Listed below are 9 crystals that contain aluminium together with their elastic constant C12, Debye temperature and estimated Vickers hardness, as calculated with PET-MAD-S 1.6 in UPET.

\begin{tabular}{lrrrr}
\hline
crystal & structure & C12 (GPa) & elastic Debye temperature (K) & estimated Vickers hardness (GPa) \\
\hline
AlIn2Sb2As & I-4m2 & 23.3 & 223.32 & 3 \\
Al3Ga4InSb8 & R3m & 30.7 & 243.01 & 4 \\
Al2GaSbAs2 & I-4m2 & 24.2 & 319.59 & 5 \\
AlGaIn4N6 & P3m1 & 110.8 & 450.90 & 10 \\
Al5Sb3As2 & R3m & 35.4 & 307.94 & 5 \\
AlGaIn4Sb2As4 & P3m1 & 36.1 & 238.57 & 4 \\
Al2InPN2 & P3m1 & 69.9 & 512.76 & 9 \\
Al2GaP2N & P3m1 & 53.7 & 540.75 & 9 \\
AlIn2P3 & I-4m2 & 30.3 & 342.33 & 5 \\
\hline
\end{tabular}

The elastic constant C12 spans a range from 23.3 GPa for AlIn2Sb2As to 110.8 GPa for AlGaIn4N6. On the whole, the elastic constant C12 is higher in crystals whose estimated Vickers hardness is higher, although not in every case. Compare Al2GaSbAs2 with AlGaIn4Sb2As4. Although Al2GaSbAs2 has the higher estimated Vickers hardness (5 GPa versus 4 GPa), its elastic constant C12 of 24.2 GPa is lower than that of AlGaIn4Sb2As4, which is 36.1 GPa. Averaged over the 3 crystals that contain nitrogen, the elastic constant C12 is 78.1 GPa, compared with 30.0 GPa for the remaining ones.